### The mean nearest-neighbour distance, formation energy and density of crystals that contain titanium

This table gathers the mean nearest-neighbour distance, formation energy and density of 11 crystals that contain titanium, all computed at the MACE-MPA-0 level with MACE 0.3.16.

| crystal | structure | mean nearest-neighbour distance (Å) | formation energy (eV/atom) | density (g/cm³) |
|---|---|---|---|---|
| Ti2CuAu | P4mm | 2.689 | −0.30 | 9.452 |
| HfTiSi2 | Cmmm | 2.625 | −0.48 | 7.262 |
| HfTiSiC | R3m | 2.321 | −0.72 | 7.698 |
| Zr2TiN3 | P-3m1 | 2.230 | −1.71 | 6.633 |
| ZrTiN | Pmn2_1 | 2.149 | −1.24 | 5.936 |
| BaSrZrTiO6 | Pm | 2.145 | −3.30 | 5.481 |
| Ti3Nb3C4 | P3m1 | 2.136 | −0.56 | 6.003 |
| ZrHf2TiO8 | P2/m | 2.050 | −3.50 | 6.993 |
| KTiO3 | P4mm | 2.044 | −2.41 | 2.880 |
| NaTi2BiO6 | R3 | 1.978 | −2.58 | 5.807 |
| TiSi3O8 | P-43m | 1.893 | −2.12 | 4.454 |

Of all the entries, Ti2CuAu shows the highest density and KTiO3 the lowest: 9.452 g/cm³ against 2.880 g/cm³. Crystals with a higher density tend, on the whole, to have a larger mean nearest-neighbour distance as well.

The tendency does not hold everywhere. For ZrHf2TiO8, the density is 6.993 g/cm³, above the 5.936 g/cm³ of ZrTiN, but the mean nearest-neighbour distance of ZrHf2TiO8, 2.050 Å, is smaller than that of ZrTiN, 2.149 Å. Averaged over the 5 crystals that contain oxygen, the density is 5.123 g/cm³. For the remainder, the average is 7.164 g/cm³.